The values below are calculated, not measured. They give the density, maximum zone-centre phonon frequency without LO shift and volume per atom of 10 crystals that contain carbon, from PBEsol runs in VASP.

```
crystal	structure	density (g/cm³)	max. phonon at Γ, no LO shift (cm⁻¹)	volume per atom (Å³)
Zr2Fe4SnC	P4/mmm	8.6	297.97	12.881
TaAlMoC	P-6m2	9.6	670.29	13.643
Ti2CO	R-3m	5.2	694.43	9.790
NbSiC2	P3m1	5.0	715.19	12.095
TiSi4C5	R3m	3.4	882.11	10.836
KAlC2O6	R-3	2.7	1440.85	11.409
BaC2	C2/m	3.9	1851.58	22.680
CaC2	P-1	2.3	1863.17	15.482
BaMgC4	Cmmm	3.0	1902.20	19.070
Mg2HgC3N6	C2/m	4.3	2075.71	11.788
```

Crystals with a higher density mostly have a lower maximum zone-centre phonon frequency without LO shift. There are exceptions. Among the departures from this tendency is Mg2HgC3N6. Its density of 4.3 g/cm³ exceeds the 2.7 g/cm³ of KAlC2O6, whereas its maximum zone-centre phonon frequency without LO shift (2075.71 cm⁻¹) is higher than the 1440.85 cm⁻¹ found for KAlC2O6. The maximum zone-centre phonon frequency without LO shift ranges from 297.97 cm⁻¹ for Zr2Fe4SnC to 2075.71 cm⁻¹ for Mg2HgC3N6.